### Calculated formation energy, minimum optical phonon frequency and maximum zone-centre phonon frequency without LO shift for crystals of space group I4/mmm

For 10 crystals of space group I4/mmm, the formation energy, minimum optical phonon frequency and maximum zone-centre phonon frequency without LO shift were calculated with r2SCAN using VASP 6.6.1, and the results are collected in the table below.

| crystal | formation energy (eV/atom) | min. optical phonon at Γ (cm⁻¹) | max. phonon at Γ, no LO shift (cm⁻¹) |
|---|---|---|---|
| K2MgF4 | -3.43 | 120.42 | 505.39 |
| BaO2 | -2.14 | 169.06 | 910.87 |
| Cd2SiO4 | -1.84 | 104.16 | 799.36 |
| ThRh2Si2 | -1.15 | 114.23 | 399.92 |
| BaCu2S2 | -1.12 | 77.60 | 297.06 |
| Al2Ru | -0.76 | 259.32 | 456.34 |
| HfAu2 | -0.61 | 93.08 | 144.85 |
| MgAu2 | -0.48 | 79.07 | 220.96 |
| AlAu2 | -0.32 | 86.33 | 194.47 |
| Al3Mo | -0.30 | 204.42 | 387.78 |

As the maximum zone-centre phonon frequency without LO shift becomes higher, the formation energy mostly becomes lower, with some exceptions. Al3Mo and HfAu2 go against this tendency. The maximum zone-centre phonon frequency without LO shift is higher for Al3Mo (387.78 cm⁻¹) than for HfAu2 (144.85 cm⁻¹), whereas the formation energy of Al3Mo, -0.30 eV/atom, is higher than that of HfAu2, -0.61 eV/atom. Al3Mo has the highest formation energy in the table, at -0.30 eV/atom, whereas the lowest formation energy belongs to K2MgF4, at -3.43 eV/atom. Of the crystals in the table, 3 contain aluminium. Their mean formation energy is -0.46 eV/atom, whereas that of the rest is -1.54 eV/atom.